## Distance to the site's neighbours and change in volume per atom of point defects in crystals that contain tellurium

This entry covers 7 point defects in crystals that contain tellurium. Their distance to the site's neighbours and change in volume per atom were calculated with MACE-MPA-0+D3(BJ), using MACE.

| crystal | crystal structure | defect | mean distance to neighbours (Å) | change in volume (%) |
|---|---|---|---|---|
| Bi2Te2Se | R-3m | 25% Sb, −1% biaxial strain in the (0001) plane | 3.128 | -0.4 |
| BiSbTe2Se | Cm | Cd-doped, cell of 30 atoms | 2.999 | -1.5 |
| CdTe | P3_121 | Hg-doped, cell of 24 atoms | 2.873 | 0.0 |
| Cd2TeSe | P3m1 | Mg-doped, cell of 32 atoms | 2.709 | -0.4 |
| In2TeSe | R3m | 25% Zn, −4.5% biaxial strain in the (0001) plane | 2.607 | -5.3 |
| Ga2TeSe | P3m1 | 25% As | 2.485 | 0.1 |
| Sc2TeSe2 | R3m | 12.5% P, −1% biaxial strain in the (0001) plane | 2.480 | -0.6 |

No clear link between change in volume per atom and distance to the site's neighbours appears here.